Worked example with crystals of space group Pmmm: density, Fermi velocity and volume per atom

In this example, Quantum ESPRESSO 7.5 and PBEsol were used to calculate the density, Fermi velocity and volume per atom for 17 crystals of space group Pmmm, and the results are collected in the table below.

```
crystal   density (g/cm³)  mean Fermi velocity (×10⁵ m/s)  volume per atom (Å³)
Ni3Au              12.784                            2.05                  12.1
TaNbMo2            11.878                            6.94                  16.3
TiCoPtRu           12.737                            3.49                  13.1
MnNiPtRu           13.446                            3.07                  12.7
TiCoCuPt           11.980                            3.51                  12.7
Cu3Pt              13.002                            6.71                  12.3
GaCdCu              7.753                           10.47                  17.5
Ni3Pt              13.197                            2.35                  11.7
InCuAgIr           12.973                            6.82                  15.3
FeCoPdRh           10.565                            3.23                  12.7
AlCuRe2            13.880                            4.56                  13.8
FeCo3               9.114                            3.25                  10.6
Co2AgIr            13.257                            2.42                  13.1
PtIrWMo            18.764                            4.86                  14.8
NbCoIrRu           13.666                            4.19                  13.5
NbCoRhRu           11.037                            4.00                  13.4
AlFe2Cu             7.143                            3.75                  11.8
```

Next, compare volume per atom and Fermi velocity. In this table, a larger volume per atom usually goes along with a higher Fermi velocity. Not every pair follows it. Compare Co2AgIr and AlFe2Cu: the volume per atom of Co2AgIr is 13.1 Å³, that of AlFe2Cu is 11.8 Å³, but for the Fermi velocity we find 2.42 ×10⁵ m/s for Co2AgIr and 3.75 ×10⁵ m/s for AlFe2Cu, so the Fermi velocity of Co2AgIr is lower. A second exception appears when we compare TiCoPtRu with Cu3Pt. Of the two, TiCoPtRu has the larger volume per atom (13.1 Å³ against 12.3 Å³), yet its Fermi velocity is lower than that of Cu3Pt (3.49 ×10⁵ m/s against 6.71 ×10⁵ m/s).